Summary: longitudinal speed of sound, minimum optical phonon frequency, bulk modulus and Debye temperature of crystals that contain aluminium

Using UPET with PET-MAD-S 1.6, I calculated the longitudinal speed of sound, minimum optical phonon frequency, bulk modulus and Debye temperature of 6 crystals that contain aluminium, and these are the values.

\begin{tabular}{lrrrrr}
\hline
crystal & structure & longitudinal speed of sound (km/s) & min. optical phonon at Γ (cm⁻¹) & bulk modulus (GPa) & elastic Debye temperature (K) \\
\hline
Al5Sb3As2 & R3m & 4.929 & 40.82 & 56.18 & 307.94 \\
Al4SbAs3 & P-43m & 5.359 & 86.71 & 61.54 & 351.53 \\
Al2SbP & P-4m2 & 5.635 & 102.80 & 62.83 & 363.60 \\
AlIn5P6 & P-4m2 & 5.003 & 49.21 & 66.70 & 309.74 \\
Al3Ga3Cd2 & P-4m2 & 3.785 & 43.72 & 67.26 & 189.57 \\
Sc5AlN6 & C2/m & 9.985 & 183.50 & 205.65 & 925.55 \\
\hline
\end{tabular}

I find the same order of crystals whether I sort by longitudinal speed of sound or by Debye temperature. Of all entries, Sc5AlN6 shows the highest Debye temperature, at 925.55 K, while the lowest Debye temperature belongs to Al3Ga3Cd2, at 189.57 K.